**Point defects in crystals that contain molybdenum compared by maximum shift of a host atom and outward shift of the neighbours**

The 12 point defects in crystals that contain molybdenum in the table below are compared by their maximum shift of a host atom and outward shift of the neighbours. Every entry is a calculated value, obtained with PET-OMat-S+D3(BJ) as implemented in UPET.

```
crystal      crystal structure                                                                         defect  max. shift of a host atom (Å)  mean outward shift of neighbours (Å)
MoS2                  P6_3/mmc                                                   Mo vacancy, cell of 23 atoms                           0.03                                -0.028
WMo3S8                    Pmm2                                     Mo vacancy (site 2 of 3), cell of 23 atoms                           0.03                                -0.026
MoSeS                    P-3m1                                                   Se vacancy, cell of 23 atoms                           0.05                                -0.009
W3MoSe6S2                   Pm                               Mo-on-W antisite (site 2 of 3), cell of 24 atoms                           0.01                                -0.002
WMoSe4                   P-6m2  Mo-on-W antisite, +0.75% biaxial strain in the (0001) plane, cell of 24 atoms                           0.01                                -0.001
WMoO4                    P-6m2                                      O vacancy (next to 3 W), cell of 23 atoms                           0.05                                 0.004
Mo3TeSeS4                   Cm                               Se-on-S antisite (site 2 of 4), cell of 27 atoms                           0.03                                 0.014
WMo3Se5S3                 P3m1                                      S vacancy (site 1 of 3), cell of 35 atoms                           0.13                                 0.024
Mo4Te2Se3S3               P3m1                              Te-on-Se antisite (site 1 of 3), cell of 36 atoms                           0.09                                 0.072
Mo4TeSeS6                   Cm                               S-on-Mo antisite (site 4 of 4), cell of 24 atoms                           0.12                                 0.084
Mo4Se7S                     Pm                              Se-on-Mo antisite (site 1 of 4), cell of 24 atoms                           0.18                                 0.115
W3MoSe8                  P-6m2                               Se-on-W antisite (site 1 of 2), cell of 36 atoms                           0.15                                 0.117
```

As a rule, though not without exceptions, the maximum shift of a host atom rises with the outward shift of the neighbours. The trend fails for the Mo-on-W antisite in W3MoSe6S2 against the Mo vacancy in MoS2: the Mo-on-W antisite in W3MoSe6S2 leads in outward shift of the neighbours (-0.002 Å against -0.028 Å), but its maximum shift of a host atom is smaller (0.01 Å against 0.03 Å).